Here are the volume per atom and density of states near the Fermi level I got for 10 crystals of three elements. All values were calculated in SIESTA with revPBE.

| crystal | structure | volume per atom (Å³) | DOS within 0.2 eV of the Fermi level (states/eV per atom) |
|---|---|---|---|
| YZnIn | Imma | 22.972 | 0.82 |
| TiWO4 | Cmmm | 11.206 | 0.65 |
| FeNiO3 | R32 | 9.805 | 0.63 |
| LuGaSn | Imma | 24.156 | 0.52 |
| TaNbS5 | I4mm | 34.781 | 0.46 |
| NiRuSi4 | R-3m | 14.603 | 0.36 |
| Hf3NbN4 | P4/mmm | 11.713 | 0.35 |
| TaNbC2 | P4/mmm | 11.364 | 0.34 |
| CoRuSi4 | R-3m | 14.231 | 0.32 |
| Al3NiPt | P3m1 | 15.390 | 0.22 |

The smallest volume per atom belonged to FeNiO3 (9.805 Å³) and the largest volume per atom to TaNbS5 (34.781 Å³). Across these crystals, knowing the density of states near the Fermi level told little about the volume per atom.